Maximum gap near the Fermi level, maximum atomic spin moment and change in volume per atom computed for point defects in crystals that contain cadmium

The data set contains 7 point defects in crystals that contain cadmium. For each, the maximum gap near the Fermi level, maximum atomic spin moment and change in volume per atom were calculated with r2SCAN, using VASP.

```
crystal,crystal structure,defect,max. gap near the Fermi level (eV),max. spin moment of an atom (μB),change in volume (%)
Cr2CdSe4,spinel,"Fe-doped, cell of 28 atoms",0.483,3.4,-1.73
MgZn2CdO4,Amm2,"Ni-doped, cell of 32 atoms",0.558,1.7,-0.29
Cr2CdS4,spinel,12.5% P,0.594,3.1,-0.03
CdS2,Pa-3,"Br-doped, cell of 24 atoms",0.695,0.5,2.00
Mg4CdO5,I-4m2,10% N,0.815,0.5,1.60
Zn2BeCd3S6,P3m1,"Bi-doped, cell of 36 atoms",1.592,0.3,1.31
CdGeO3,R-3,25% Sb,1.874,0.2,10.00
```

Of the crystals listed, CdGeO3 with 25% Sb has the largest change in volume per atom (10.00 %) and Fe-doped Cr2CdSe4 the smallest (-1.73 %). In general, a larger maximum gap near the Fermi level is accompanied by a larger change in volume per atom, with some exceptions. The tendency does not hold for Bi-doped Zn2BeCd3S6 and Br-doped CdS2. Although the maximum gap near the Fermi level of Bi-doped Zn2BeCd3S6 is larger (1.592 eV compared with 0.695 eV), its change in volume per atom, 1.31 %, is smaller than that of Br-doped CdS2, 2.00 %. Averaged over the 3 crystals that contain oxygen, the change in volume per atom is 3.77 %, while the remaining crystals average 0.39 %.